# Minimum direct gap, density and effective hole mass for a set of crystals of space group I-4

This table holds 9 crystals of space group I-4. Each row gives the minimum direct gap, density and effective hole mass, calculated with HSE06 in the unnamed code.

```
crystal    minimum direct gap (eV)  density (g/cm³)  hole mass (mₑ)
TlCu2BSe4                     1.02             6.44             0.2
Zn2SiSnP4                     2.20             3.99             0.3
GaAg2BS4                      2.93             4.67             0.8
MgGaInTe4                     2.14             5.01             0.3
Na2GaInS4                     3.40             2.98             0.7
GaInHgTe4                     1.40             6.22             0.2
GaCu2BSe4                     2.12             5.57             0.5
InCu2BSe4                     1.77             5.67             0.4
AlCu2BSe4                     2.65             5.14             0.5
```

At the top of the density scale stands TlCu2BSe4, with 6.44 g/cm³. At the bottom stands Na2GaInS4, with 2.98 g/cm³. As a rule, a higher density comes with a smaller minimum direct gap. The rule is a tendency, not a law. An exception is GaAg2BS4 against Zn2SiSnP4. Its density is higher (4.67 g/cm³ against 3.99 g/cm³), yet its minimum direct gap is larger (2.93 eV against 2.20 eV).